We calculated the distance to the site's neighbours and maximum gap near the Fermi level of 8 point defects in crystals that contain germanium with PBEsol, using GPAW 26.7.0, and collect the results here.

\begin{tabular}{lrrrr}
\hline
crystal & crystal structure & defect & mean distance to neighbours (Å) & max. gap near the Fermi level (eV) \\
\hline
Ge3N4 & P6\_3/m & 16.7\% Al & 1.85 & 2.06 \\
GeTe2O6 & P2\_1/c & 8.33\% F & 2.23 & 1.78 \\
GeO2 & P3\_221 & 5.56\% N & 1.85 & 1.61 \\
GeS2 & – & 12.5\% Ga, sheet & 2.30 & 1.46 \\
GeS & – & Te-doped, sheet, cell of 32 atoms & 2.77 & 1.13 \\
HfGeSn2N4 & Cm & 25\% Sb & 2.17 & 1.09 \\
Ge2TeSe & – & 11.1\% Br, sheet & 2.97 & 0.66 \\
CrGeTe3 & – & 25\% Al, sheet & 2.80 & 0.47 \\
\hline
\end{tabular}

On the whole, a larger distance to the site's neighbours goes with a smaller maximum gap near the Fermi level, but not in every case. Compare GeS2 with 12.5% Ga and HfGeSn2N4 with 25% Sb. The distance to the site's neighbours is larger for GeS2 with 12.5% Ga (2.30 Å against 2.17 Å), but the maximum gap near the Fermi level of GeS2 with 12.5% Ga is larger (1.46 eV against 1.09 eV), contrary to the trend.